# The change in volume per atom and substitution energy of point defects in crystals that contain silicon

Listed below are the change in volume per atom and substitution energy of 12 point defects in crystals that contain silicon, as calculated in the unnamed plane-wave code with PBE.

| crystal | crystal structure | defect | change in volume (%) | substitution energy (eV) |
|---|---|---|---|---|
| WSiGe | Pmmn | Al-doped, cell of 24 atoms | −0.168 | −0.68 |
| Si4GeC3 | P-43m | Ga-doped, cell of 64 atoms | 0.360 | 0.86 |
| Si2Ge2Sn | R3m | Al-doped, cell of 30 atoms | 0.055 | −0.11 |
| MoSi3C4 | Cm | P-doped, cell of 32 atoms | −0.445 | 1.04 |
| SiC | P6_3mc | Al-doped, cell of 32 atoms | 1.017 | 1.63 |
| SrSi2 | P4_132 | As-doped, cell of 24 atoms | 1.296 | −0.15 |
| SiGe4Sn3 | Cm | Al-doped, cell of 32 atoms | −1.597 | 0.02 |
| CoSi2 | fluorite | Ga-doped, cell of 24 atoms | 1.205 | 0.73 |
| PdSi | Pnma | Sb-doped, cell of 32 atoms | 2.487 | 0.99 |
| Si4GeSn3 | P2 | As-doped, cell of 32 atoms | −1.310 | −0.04 |
| SiGe6 | C2/m | Ga-doped, cell of 28 atoms | 0.064 | 0.20 |
| Ru2SiGe | P2_1 | Rh-doped, cell of 32 atoms | 0.098 | −0.20 |

No clear connection between the substitution energy and the change in volume per atom can be discerned in these data.